# Films that contain sulfur: ionisation energy, minimum direct gap and mean nearest-neighbour distance

The table below lists the ionisation energy, minimum direct gap and mean nearest-neighbour distance of 18 films that contain sulfur, calculated with PBEsol in the unnamed plane-wave code.

```
crystal               crystal structure                    film  ionisation energy (eV)  minimum direct gap (eV)  mean nearest-neighbour distance (Å)
Be3CdSeS3(11-20)                    R3m                   7.2 Å                    5.70                      2.3                               2.1285
ThSO(100)                        P4/nmm                   9.8 Å                    4.76                      1.7                               2.4875
Zn2CdHg3Se3S3(10-10)               P31m                   6.2 Å                    5.94                      1.7                               2.3824
Sr2ZnCu2S2O2(100)                I4/mmm                   4.0 Å                    2.12                      0.2                               2.1906
AgGaS2(110)                       I-42d                  14.0 Å                    5.94                      1.5                               2.3117
Zn5TeSe2S2(100)                    Imm2                   4.0 Å                    5.17                      1.8                               2.3206
LiCuS(101)                     P4_2/mmc                  12.7 Å                    3.56                      0.9                               2.3106
Mg2AlAgS4(100)                    I-42m                   8.5 Å                    6.27                      1.8                               2.2898
Mg2SnS3(010)                       Immm                   8.2 Å                    4.41                      1.2                               2.6107
Hf2SO3(110)                           –  11 Å, S at the surface                    4.15                      0.3                               2.1184
PdSeS(010)                       Pca2_1                   5.9 Å                    5.30                      1.0                               2.2675
Zr5S2O8(101)                          –  15 Å, S at the surface                    7.08                      2.1                               2.1635
PbSnS2(10-10)                      R-3m                   7.1 Å                    4.97                      0.8                               2.6629
ZnCdSeS(11-20)                      R3m                   6.0 Å                    5.78                      1.8                               2.3723
Na2PS3(110)                        C2/m                  11.1 Å                    4.98                      3.1                               2.2847
Bi2SO2(100)                        Pnnm                   5.7 Å                    5.25                      1.4                               2.2871
Pb4TeSe2S(110)                     P4mm                  12.3 Å                    4.45                      0.7                               2.8425
CuBiS2(100)                        Pnma                  12.3 Å                    4.54                      0.6                               2.3599
```

As a rule, the larger the minimum direct gap, the higher the ionisation energy, though not without exceptions. Zn2CdHg3Se3S3(10-10) and Na2PS3(110) break the rule: Na2PS3(110) has a larger minimum direct gap (3.1 eV against 1.7 eV) and still a lower ionisation energy (4.98 eV against 5.94 eV). ThSO(100) and PdSeS(010) also break the trend. Of the two, ThSO(100) has the larger minimum direct gap, 1.7 eV compared with 1.0 eV, yet its ionisation energy, 4.76 eV, is lower than that of PdSeS(010), 5.30 eV. Averaged over the 3 crystals that contain copper, the minimum direct gap is 0.6 eV. The remaining crystals average 1.5 eV.